Table of formation energy, maximum zone-centre phonon frequency without LO shift, minimum optical phonon frequency and mean nearest-neighbour distance for crystals that contain gallium

Listed are 14 crystals that contain gallium and their formation energy, maximum zone-centre phonon frequency without LO shift, minimum optical phonon frequency and mean nearest-neighbour distance. The calculations used BEEF-vdW and were carried out in VASP.

| crystal | structure | formation energy (eV/atom) | max. phonon at Γ, no LO shift (cm⁻¹) | min. optical phonon at Γ (cm⁻¹) | mean nearest-neighbour distance (Å) |
|---|---|---|---|---|---|
| AlGaIn2Sb4 | P-4m2 | -0.1158 | 298.30 | 41.3 | 2.771 |
| AlGaIn2Se4 | I-42m | -0.6207 | 351.88 | -26.9 | 2.639 |
| AlGaIr2 | P4/mmm | -0.6577 | 357.14 | 82.2 | 2.628 |
| AlGaIn2As4 | P-4m2 | -0.2934 | 340.03 | 46.6 | 2.562 |
| Y3GaO | Pm-3m | -1.4314 | 414.96 | 106.6 | 2.553 |
| AlGaIn2S4 | I-42m | -0.7569 | 435.96 | -49.2 | 2.493 |
| GaFe2Co | F-43m | -0.1457 | 260.77 | 203.5 | 2.493 |
| AlGaIn2P4 | P-4m2 | -0.3585 | 416.85 | 61.7 | 2.450 |
| AgGaS2 | I-42d | -0.5696 | 335.65 | 36.6 | 2.391 |
| GaAuS2 | I-42d | -0.3940 | 327.83 | -44.0 | 2.388 |
| LiGaS2 | I-42d | -1.1218 | 404.41 | 67.4 | 2.342 |
| GaCuS2 | I-42d | -0.6363 | 337.41 | 68.4 | 2.329 |
| YGaO3 | cubic perovskite | -2.4790 | 714.35 | -170.7 | 2.081 |
| LuGaO3 | cubic perovskite | -2.3388 | 726.57 | -167.0 | 2.075 |

Among these crystals, AlGaIn2Sb4 has the highest formation energy (-0.1158 eV/atom) and YGaO3 the lowest formation energy (-2.4790 eV/atom). In most pairs of crystals, the one with the higher maximum zone-centre phonon frequency without LO shift has the lower formation energy. AlGaIn2P4 and GaCuS2 go against this. Although AlGaIn2P4 has the higher maximum zone-centre phonon frequency without LO shift of the two (416.85 cm⁻¹ and 337.41 cm⁻¹), its formation energy of -0.3585 eV/atom is higher than the -0.6363 eV/atom of GaCuS2. AlGaIn2As4 and AgGaS2 also go against the tendency. AlGaIn2As4 has the higher maximum zone-centre phonon frequency without LO shift (340.03 cm⁻¹ against 335.65 cm⁻¹), yet its formation energy is higher than that of AgGaS2: -0.2934 eV/atom against -0.5696 eV/atom. With 414.96 cm⁻¹ and 416.85 cm⁻¹, Y3GaO and AlGaIn2P4 have almost equal maximum zone-centre phonon frequencies without LO shift. Their formation energies, -1.4314 eV/atom and -0.3585 eV/atom, are clearly apart. Crystals that contain oxygen, 3 in all, average -2.0831 eV/atom in formation energy, against -0.5155 eV/atom for the rest. One element is exchanged down its group, and the formation energy goes up with each exchange: AlGaIn2P4 -0.3585 eV/atom, AlGaIn2As4 -0.2934 eV/atom, AlGaIn2Sb4 -0.1158 eV/atom.

Some frequencies in the table may be negative. These are imaginary frequencies, and they show that the structure would not stay in this form.